# Mean nearest-neighbour distance and electron affinity of films that contain lead

We calculated the mean nearest-neighbour distance and electron affinity of 12 films that contain lead with PBEsol. The runs were done in Quantum ESPRESSO. The table shows the results.

```
crystal,crystal structure,film,mean nearest-neighbour distance (Å),electron affinity (eV)
Pb4SeS3(11-20),R-3m,8.4 Å,2.740,3.445
Pb5Te2S3(11-20),R-3m,4.3 Å,2.789,3.292
SiGe2Pb(11-20),P3m1,8.3 Å,2.480,4.465
PbS(001),rock salt,11.8 Å,2.738,3.263
GePb2C(11-20),R3m,4.0 Å,2.330,3.993
Ba2PbO4(001),I4/mmm,6.6 Å,2.346,2.198
YPbPS(110),P4/mmm,5.7 Å,2.721,3.044
Pb5TeSe2S2(100),I4mm,8.6 Å,2.818,3.759
YAuPb(110),half-Heusler,4.8 Å,2.813,3.495
Pb3Te2Se(10-10),P-3m1,7.8 Å,2.957,4.141
CdPbS2(10-10),R-3m,6.9 Å,2.577,4.333
Li2MgPb(0001),P6_3/mmc,4.3 Å,2.769,2.567
```

No clear tendency connects the mean nearest-neighbour distance with the electron affinity in these crystals.